Calculated density, formation energy and band gap of crystals that contain sulfur

For 11 crystals that contain sulfur, the table gives the density, formation energy and band gap obtained from PBE calculations in VASP 6.6.1. Unlike the other columns, the mean atomic mass comes from the formula rather than from the calculations.

\begin{tabular}{lrrrrr}
\hline
crystal & structure & mean atomic mass (u) & density (g/cm³) & formation energy (eV/atom) & band gap (eV) \\
\hline
Sn3TeSeS & Imm2 & 99 & 5.697 & -0.344 & 0.000 \\
Sn3Te2S & P-3m1 & 107 & 5.931 & -0.308 & 0.000 \\
In2CuPS2 & I-4m2 & 65 & 4.596 & -0.387 & 0.000 \\
ReMoTe2S2 & Imm2 & 100 & 7.433 & -0.476 & 0.000 \\
Pb4TeSeS2 & I-4m2 & 137 & 7.590 & -0.476 & 0.239 \\
Cd4TeSe2S & Pm & 96 & 5.246 & -0.560 & 0.243 \\
Cd4SeS3 & Amm2 & 78 & 4.805 & -0.625 & 0.786 \\
ZrHfGe2S8 & P2 & 56 & 3.545 & -0.740 & 1.195 \\
AlGaS3 & R32 & 39 & 3.534 & -0.749 & 1.351 \\
SrAgAsS3 & Cc & 61 & 4.091 & -0.770 & 1.992 \\
Sr2SBr2 & Ibam & 73 & 3.330 & -2.080 & 3.057 \\
\hline
\end{tabular}

- The highest density in the table belongs to Pb4TeSeS2 (7.590 g/cm³), the lowest to Sr2SBr2 (3.330 g/cm³).
- The mean atomic mass and the density tend to rise together: crystals with a higher mean atomic mass mostly show a higher density.
- An exception is Sr2SBr2 against ZrHfGe2S8: Sr2SBr2 has the higher mean atomic mass of the two (73 u against 56 u), yet its density of 3.330 g/cm³ is lower than that of ZrHfGe2S8 (3.545 g/cm³).
- For Sr2SBr2, the volume per atom is 36.608 Å³, while for ZrHfGe2S8 it is 26.208 Å³. That difference makes Sr2SBr2 the less dense of the two despite its heavier atoms.
- The 5 crystals that contain tellurium have a mean density of 6.379 g/cm³, the others one of 3.983 g/cm³.
- Nearly equal in mean atomic mass, at 99 u and 100 u, Sn3TeSeS and ReMoTe2S2 still differ clearly in density, at 5.697 g/cm³ and 7.433 g/cm³.